### Calculated volumes per atom of crystals that contain boron

For 17 crystals that contain boron, the volumes per atom were calculated with r2SCAN, using the unnamed plane-wave code, and are collected in the table. No calculation is involved in the mean atomic mass, which is fixed by the formula. Whether all of these crystals can be made is not shown by calculations of this kind, and some exist only on paper.

| crystal | structure | volume per atom (Å³) | mean atomic mass (u) |
|---|---|---|---|
| AlB3N4 | P6_3mc | 6.974 | 14.4 |
| B4AsN3 | P-43m | 7.725 | 20.0 |
| Al2NiB6 | R-3m | 8.238 | 19.7 |
| VB2 | R-3m | 8.280 | 24.2 |
| Al2B3P2N3 | Cm | 10.111 | 19.0 |
| InBO3 | R-3c | 10.494 | 34.7 |
| YSc2BN4 | I4/mmm | 11.569 | 30.7 |
| BP | wurtzite | 11.673 | 20.9 |
| BAs | NiAs type | 12.448 | 42.9 |
| Ta4BC | P4/mcc | 13.236 | 124.4 |
| CaPdBN | P4/nmm | 13.456 | 42.8 |
| Sc2AlBP4 | Cm | 19.280 | 31.4 |
| InAg2BS4 | I-4 | 20.223 | 58.7 |
| Al2Ga3In2BP8 | Pm | 20.396 | 47.0 |
| GaAg2BSe4 | I-4 | 21.963 | 76.5 |
| Al2GaInB2Sb6 | C2 | 26.212 | 82.6 |
| Ga3InBSb5 | R3m | 27.896 | 94.4 |

Ga3InBSb5 shows the largest volume per atom of the table and AlB3N4 the smallest. Where the volume per atom is larger, the mean atomic mass is usually higher too. One exception is given by Al2Ga3In2BP8 and Ta4BC, with values of volume per atom of 20.396 Å³ and 13.236 Å³ and values of mean atomic mass of 47.0 u and 124.4 u. Here the crystal with the larger volume per atom, Al2Ga3In2BP8, has the lower mean atomic mass. Although the volume per atom is almost equal for Ta4BC (13.236 Å³) and CaPdBN (13.456 Å³), the mean atomic mass differs clearly, at 124.4 u against 42.8 u.